The Fermi velocity and density of states near the Fermi level shown for these 9 crystals that contain zirconium are calculated values, obtained with LDA in Quantum ESPRESSO 7.5. All geometries had first been relaxed with r2SCAN, a different method from the one used here. Mean atomic masses are fixed by the formula alone and are not outputs of the calculations.

| crystal | mean atomic mass (u) | mean Fermi velocity (×10⁵ m/s) | DOS within 0.2 eV of the Fermi level (states/eV per atom) |
|---|---|---|---|
| ZrVCN (R3m) | 42.0 | 3.92 | 0.46 |
| ZrVN2 (P4/mmm) | 42.5 | 3.94 | 0.81 |
| ZrHfSi2 (P4/mmm) | 81.5 | 3.79 | 0.25 |
| ZrHfB2 (P4/mmm) | 72.8 | 6.45 | 0.58 |
| ZrTaC2 (P4/mmm) | 74.0 | 7.39 | 0.29 |
| ZrMoN2 (P-6m2) | 53.8 | 2.44 | 0.44 |
| ZrAl (Cmcm) | 59.1 | 3.81 | 0.73 |
| ZrTaCN (P4/mmm) | 74.5 | 8.66 | 0.33 |
| ZrSi (Cmmm) | 59.7 | 4.33 | 0.48 |

At the top stands ZrVN2, whose density of states near the Fermi level of 0.81 states/eV per atom is the highest in the table. At the other end lies ZrHfSi2, at 0.25 states/eV per atom. In most rows, mean atomic mass and density of states near the Fermi level pull in opposite directions: a higher mean atomic mass usually comes with a lower density of states near the Fermi level. The rule does not hold for every pair. ZrHfB2 has a higher mean atomic mass than ZrMoN2 (72.8 u against 53.8 u), yet a higher density of states near the Fermi level (0.58 states/eV per atom against 0.44 states/eV per atom). Comparing ZrAl with ZrVCN gives one more exception. The higher mean atomic mass belongs to ZrAl, at 59.1 u against 42.0 u, but its density of states near the Fermi level of 0.73 states/eV per atom is still higher than the 0.46 states/eV per atom of ZrVCN. With mean atomic masses of 72.8 u and 74.0 u, ZrHfB2 and ZrTaC2 are almost level in mean atomic mass, but not in density of states near the Fermi level, where they reach 0.58 states/eV per atom and 0.29 states/eV per atom.